**The mean nearest-neighbour distance and density of crystals of three elements**

For this part of the work we calculated the mean nearest-neighbour distance and density of 9 crystals of three elements, using CHGNet 0.3.0 as implemented in the chgnet package, and the results are collected in the table below.

\begin{tabular}{lrrr}
\hline
crystal & structure & mean nearest-neighbour distance (Å) & density (g/cm³) \\
\hline
ZnBeO2 & I-42d & 1.757 & 4.751 \\
NaNiO2 & R-3m & 2.106 & 4.594 \\
CsAlO2 & Fd-3m & 2.183 & 4.615 \\
NaInO2 & R-3m & 2.293 & 5.473 \\
Nb3AlC2 & P6\_3/mmc & 2.307 & 6.673 \\
NbWSi4 & C2/m & 2.613 & 7.535 \\
InPd2Sb & Pmma & 2.750 & 9.022 \\
SrCu2Sb2 & P4/nmm & 2.789 & 6.680 \\
GdCuSb2 & P4/nmm & 2.896 & 8.265 \\
\hline
\end{tabular}

The density ranges from 4.594 g/cm³ for NaNiO2 up to 9.022 g/cm³ for InPd2Sb. Looking across the table, the density and the mean nearest-neighbour distance mostly move together, so that a higher density usually comes with a larger mean nearest-neighbour distance. This tendency does not hold everywhere. ZnBeO2 has a higher density than NaNiO2 (4.751 g/cm³ against 4.594 g/cm³), yet its mean nearest-neighbour distance of 1.757 Å is smaller than the 2.106 Å of NaNiO2.